This table holds elastic constant C12 and Poisson's ratio of 8 crystals of space group P4/mmm. None of it is measured. I calculated everything with PET-OMat-S in UPET.

```
crystal,C12 (GPa),Poisson's ratio
Ta2SiN,272.2,0.35
AlNi6Au,161.7,0.33
Al6CoPtRh4,120.6,0.33
ScAlAs2,60.8,0.27
MnAlInNi,58.6,0.27
SrCaO2,52.4,0.22
ZnPbS2,47.1,0.27
Cs2HgPbBr6,8.0,0.32
```

Where the Poisson's ratio is higher, the elastic constant C12 is mostly higher as well. Cs2HgPbBr6 and ScAlAs2 go against this. Cs2HgPbBr6 has the higher Poisson's ratio (0.32 against 0.27), yet its elastic constant C12 is lower: 8.0 GPa against 60.8 GPa. Ta2SiN has the highest Poisson's ratio in the table, 0.35. SrCaO2 has the lowest, 0.22.